Let me start with what is in the table: 18 crystals of space group P-3m1 and their elastic constant C12, elastic constant C33 and longitudinal speed of sound, each value from a UPET 0.3.1 calculation with PET-OMat-S. Calculations like these do not tell us whether every one of these crystals can actually be made, and some exist only on paper.

```json
[
  {"crystal": "CrMo3N4", "C12 (GPa)": 183, "C33 (GPa)": 682, "longitudinal speed of sound (km/s)": 8.1},
  {"crystal": "NiIr", "C12 (GPa)": 182, "C33 (GPa)": 394, "longitudinal speed of sound (km/s)": 5.0},
  {"crystal": "Ta2Mo", "C12 (GPa)": 179, "C33 (GPa)": 261, "longitudinal speed of sound (km/s)": 4.4},
  {"crystal": "CoIr2Ru3", "C12 (GPa)": 166, "C33 (GPa)": 566, "longitudinal speed of sound (km/s)": 5.8},
  {"crystal": "Ti4NbCrN6", "C12 (GPa)": 157, "C33 (GPa)": 386, "longitudinal speed of sound (km/s)": 8.5},
  {"crystal": "TiAl2Ru3", "C12 (GPa)": 137, "C33 (GPa)": 328, "longitudinal speed of sound (km/s)": 6.3},
  {"crystal": "CoCu", "C12 (GPa)": 136, "C33 (GPa)": 292, "longitudinal speed of sound (km/s)": 5.3},
  {"crystal": "TaNbC", "C12 (GPa)": 117, "C33 (GPa)": 419, "longitudinal speed of sound (km/s)": 5.6},
  {"crystal": "In4CoCu7", "C12 (GPa)": 90, "C33 (GPa)": 173, "longitudinal speed of sound (km/s)": 3.8},
  {"crystal": "Al2PdGe2", "C12 (GPa)": 80, "C33 (GPa)": 76, "longitudinal speed of sound (km/s)": 3.9},
  {"crystal": "Hf8Al4CN3", "C12 (GPa)": 71, "C33 (GPa)": 245, "longitudinal speed of sound (km/s)": 5.1},
  {"crystal": "Mn2Pd", "C12 (GPa)": 63, "C33 (GPa)": 189, "longitudinal speed of sound (km/s)": 4.4},
  {"crystal": "Cd2SnS3", "C12 (GPa)": 44, "C33 (GPa)": 93, "longitudinal speed of sound (km/s)": 4.2},
  {"crystal": "CaMg2Sb2", "C12 (GPa)": 29, "C33 (GPa)": 66, "longitudinal speed of sound (km/s)": 4.4},
  {"crystal": "SrCa2As2", "C12 (GPa)": 29, "C33 (GPa)": 42, "longitudinal speed of sound (km/s)": 4.3},
  {"crystal": "Sn3TeSe2", "C12 (GPa)": 25, "C33 (GPa)": 61, "longitudinal speed of sound (km/s)": 3.5},
  {"crystal": "HfPdTe4", "C12 (GPa)": 22, "C33 (GPa)": 20, "longitudinal speed of sound (km/s)": 2.3},
  {"crystal": "Ge2SnTe2Se", "C12 (GPa)": 22, "C33 (GPa)": 67, "longitudinal speed of sound (km/s)": 3.7}
]
```

Broadly, crystals with a higher elastic constant C33 also have a higher longitudinal speed of sound, though not every pair follows this. Not every pair fits. With 173 GPa, In4CoCu7 has a higher elastic constant C33 than CaMg2Sb2 (66 GPa), and still its longitudinal speed of sound of 3.8 km/s is lower than that of CaMg2Sb2, 4.4 km/s. If you put CoIr2Ru3 next to Ti4NbCrN6, you see the tendency fail again. The elastic constant C33 of CoIr2Ru3 is higher (566 GPa against 386 GPa), but its longitudinal speed of sound (5.8 km/s) is lower than that of Ti4NbCrN6 (8.5 km/s).